### Debye temperature, longitudinal speed of sound and mean nearest-neighbour distance of crystals that contain palladium

This entry collects 11 crystals that contain palladium. For each one I list the Debye temperature, longitudinal speed of sound and mean nearest-neighbour distance, calculated in SevenNet 0.13.0 at the SevenNet-0 level.

```
crystal,structure,elastic Debye temperature (K),longitudinal speed of sound (km/s),mean nearest-neighbour distance (Å)
Ni3PdSi8,Cmmm,227,5.58,2.35
PdRuSiGe,Pmn2_1,287,4.86,2.44
FeCo2Pd,P4mm,348,4.04,2.48
Pd2SiGe,Pmc2_1,222,4.30,2.48
Fe2PdPt,C2/m,294,4.49,2.58
FeCoPd4,Cm,255,4.34,2.59
Co2PdPt,Pmmm,312,4.61,2.65
PdTe2,Pa-3,106,3.13,2.77
TaPd,R-3m,203,4.25,2.86
SrCa3In2Pd4,P1,182,3.53,2.88
Ag6AuPd,P4/mmm,164,3.35,2.91
```

The longitudinal speed of sound of Ni3PdSi8, 5.58 km/s, is the highest longitudinal speed of sound here, while that of PdTe2, 3.13 km/s, is the lowest longitudinal speed of sound. Crystals with a larger mean nearest-neighbour distance mostly have a lower longitudinal speed of sound, though not in every case. Co2PdPt and FeCo2Pd do not fit the trend: mean nearest-neighbour distance 2.65 Å against 2.48 Å, yet longitudinal speed of sound 4.61 km/s against 4.04 km/s, so the longitudinal speed of sound of Co2PdPt is higher. I split the table: the 3 crystals that contain silicon average 4.91 km/s in longitudinal speed of sound, the remaining ones 3.97 km/s.